Density, transverse speed of sound and maximum zone-centre phonon frequency without LO shift in a set of crystals of space group Cm

Using UPET 0.3.1 at the PET-OMAD-S level, I obtained the density, transverse speed of sound and maximum zone-centre phonon frequency without LO shift for 13 crystals of space group Cm, as tabulated below. Unlike the other columns, the mean atomic mass requires no calculation and is derived from the formula alone.

| crystal | mean atomic mass (u) | density (g/cm³) | transverse speed of sound (km/s) | max. phonon at Γ, no LO shift (cm⁻¹) |
|---|---|---|---|---|
| W2MoSi5Ge | 75 | 9.19 | 4.2 | 406.5 |
| Ge2Pb2C | 114 | 8.22 | 1.1 | 598.5 |
| MgZn3Hg2Se6 | 91 | 6.07 | 1.7 | 295.7 |
| GaIn4BSb6 | 106 | 5.80 | 1.9 | 476.7 |
| Al3CuAg | 50 | 5.58 | 2.5 | 337.4 |
| Cd4TeSe2S | 96 | 5.57 | 1.6 | 264.5 |
| Y2AlGa3N6 | 42 | 5.29 | 3.3 | 707.5 |
| Zn4TeSe2S | 72 | 5.25 | 2.3 | 298.9 |
| B3SbAsP | 43 | 5.11 | 4.4 | 757.6 |
| MgHfAl4N6 | 33 | 4.78 | 4.3 | 745.7 |
| Al3Ga3InAs7 | 66 | 4.69 | 2.7 | 358.2 |
| Al4Ga2Sb3As3 | 70 | 4.51 | 2.6 | 352.5 |
| Si7Ge3C4 | 33 | 3.91 | 4.5 | 774.9 |

In general, the maximum zone-centre phonon frequency without LO shift is higher where the transverse speed of sound is higher, although the trend is not strict. An exception: Al3CuAg has a higher transverse speed of sound than Ge2Pb2C (2.5 km/s against 1.1 km/s), yet its maximum zone-centre phonon frequency without LO shift of 337.4 cm⁻¹ is lower than the 598.5 cm⁻¹ of Ge2Pb2C. Among the crystals, 3 contain selenium. Their mean maximum zone-centre phonon frequency without LO shift is 286.4 cm⁻¹, compared with 551.5 cm⁻¹ for the others.